**The maximum shift of a host atom and defect formation energy of point defects in crystals that contain tantalum**

What follows is a table of 8 point defects in crystals that contain tantalum together with their maximum shift of a host atom and defect formation energy. The values are not measured but calculated, using MACE-MPA-0 as implemented in MACE.

| crystal | crystal structure | defect | max. shift of a host atom (Å) | defect formation energy (eV) |
|---|---|---|---|---|
| Ta2AlCu | Pmmm | O interstitial, cell of 33 atoms | 0.39 | -1.655 |
| TaW | Cmmm | N interstitial, cell of 33 atoms | 0.30 | -0.576 |
| Ta2Cu3Ag | P3m1 | Ag-on-Ta antisite (next to 6 Cu and 6 Ta), cell of 24 atoms | 0.04 | 0.277 |
| Ta2O5 | Cmmm | O vacancy (site 1 of 3), cell of 27 atoms | 0.24 | 0.868 |
| TaAl10W | P312 | Al vacancy (site 1 of 5), cell of 35 atoms | 0.07 | 1.778 |
| HfTaNbC3 | I4mm | C interstitial, cell of 31 atoms | 0.34 | 4.723 |
| LuScTa2O8 | P2 | Ta interstitial, cell of 25 atoms | 0.36 | 5.287 |
| Ba2TaBiO6 | R-3 | Bi-on-Ta antisite, cell of 40 atoms | 0.17 | 7.262 |

The highest defect formation energy in the table belongs to the Bi-on-Ta antisite in Ba2TaBiO6 and the lowest to the O interstitial in Ta2AlCu, the two values being 7.262 eV and -1.655 eV. No clear connection between the maximum shift of a host atom and the defect formation energy can be made out in this table. The energies of the defects, all of them neutral, are stated for atoms exchanged with the pure elements.